The values below were calculated, not measured. They cover work function and density of states near the Fermi level for 14 films with (001) faces and were obtained with rSCAN in GPAW 26.7.0. The structures used here came from an earlier relaxation with PBEsol.

| crystal | crystal structure | film | work function (eV) | DOS within 0.2 eV of the Fermi level (states/eV per atom) |
|---|---|---|---|---|
| K(001) | – | 8 Å, K at the surface | 2.241 | 0.9 |
| BaSi(001) | Cmcm | 10.2 Å | 2.546 | 0.6 |
| Li9Al4(001) | P-1 | 15.4 Å | 2.966 | 0.2 |
| CaBi2(001) | Cmcm | 6.8 Å | 4.066 | 0.9 |
| In4Sn(001) | – | 13 Å, Sn at the surface | 4.094 | 0.3 |
| ZrC(001) | rock salt | 14.0 Å | 4.124 | 0.2 |
| W3Si4Ge2(001) | C2/m | 18.0 Å | 4.134 | 0.4 |
| ScP(001) | rock salt | 10.5 Å | 4.483 | 0.1 |
| Al2Ru2Ge(001) | – | 14 Å, Ge at the surface | 4.614 | 0.2 |
| InAs(001) | rock salt | 16.9 Å | 4.694 | 0.6 |
| CuAsS(001) | Pnma | 8.1 Å | 5.069 | 0.5 |
| Ni(001) | fcc | 10.4 Å | 5.093 | 1.2 |
| Cu2Au(001) | – | 11 Å, Au at the surface | 5.094 | 0.3 |
| Au(001) | fcc | 4.1 Å | 5.351 | 0.3 |

No clear relation between work function and density of states near the Fermi level was found in this table. A similar work function (5.093 eV for Ni(001), 5.094 eV for Cu2Au(001)) did not mean a similar density of states near the Fermi level, which came out as 1.2 states/eV per atom and 0.3 states/eV per atom. Of the crystals listed, Au(001) had the largest work function, 5.351 eV, and K(001) the smallest work function, 2.241 eV.